**Crystals of space group R-3m: band gap on the k-point mesh and maximum atomic spin moment**

Calculations with r2SCAN in VASP give the band gap on the k-point mesh and maximum atomic spin moment of the 15 crystals of space group R-3m listed in the table below. A word on the structures: they were relaxed with PBE+U before the calculations reported here. Zero stands for any gap under 0.1 eV. One column stands apart: the mean atomic mass is fixed by the formula and is not a result of the calculations.

```
crystal      mean atomic mass (u)  gap on the k-point mesh (eV)  max. spin moment of an atom (μB)
Ba4VOs2O12                     62                           0.0                               1.3
Cs4Fe3HgF12                    56                           0.0                               4.1
Y4Hf3MnO14                     53                           2.5                               2.9
Ni2Sn2PbO8                     53                           0.0                               1.7
Ba4ZrMn3O12                    50                           2.4                               2.8
Co5SbO8                        39                           0.0                               2.7
Rb2Mn3AgF12                    37                           0.1                               3.8
CrNi5O8                        34                           0.0                               2.7
Na2NiSe2O6                     33                           3.0                               1.7
Na2Mn3InO8                     32                           0.0                               3.3
Li2Mn3NiO8                     26                           1.2                               2.9
K2LiCr3F12                     26                           2.4                               2.9
Li5VNi4O10                     24                           0.0                               1.6
Li4Fe3NiO8                     24                           0.0                               4.0
Na5CoF8                        23                           1.0                               3.2
```

The largest maximum atomic spin moment in the table belongs to Cs4Fe3HgF12 (4.1 μB), the smallest to Ba4VOs2O12 (1.3 μB). If one sorts the table by maximum atomic spin moment, the mean atomic mass shows no clear pattern along the list. The 4 crystals that contain fluorine have a mean maximum atomic spin moment of 3.5 μB, the others one of 2.5 μB.